Values of bulk modulus, density and band gap for a set of crystals of space group C2 that contain phosphorus

We look at 8 crystals of space group C2 that contain phosphorus in this table. The columns hold the bulk modulus, density and band gap. Every value was calculated with the unnamed code using PBEsol.

```
crystal	bulk modulus (GPa)	density (g/cm³)	band gap (eV)
Ta3NbP4	215	10.19	0.0
TaNb3P4	206	7.80	0.0
Cd2Si2AsP3	79	4.32	1.2
Al4GaInAs2P4	78	3.57	1.3
Cd2Ge2As3P	63	5.37	0.0
Cd2As3P	46	5.59	0.4
Ga3AsP2O12	36	3.75	3.8
AlGaP2O8	14	2.70	4.9
```

Start with the extremes. Ta3NbP4 has the highest density in the table, at 10.19 g/cm³. AlGaP2O8 has the lowest, at 2.70 g/cm³. The density and the band gap tend to move in opposite directions in this table. A crystal with a higher density will most often have a smaller band gap. A few may break the pattern. The trend does not hold for every pair. Compare Cd2As3P with Cd2Ge2As3P. The density of Cd2As3P is 5.59 g/cm³, that of Cd2Ge2As3P is 5.37 g/cm³. But the band gap of Cd2As3P is larger, at 0.4 eV against 0.0 eV. The mean density is 3.34 g/cm³ for the 3 crystals that contain gallium. It is 6.65 g/cm³ for the others in the table.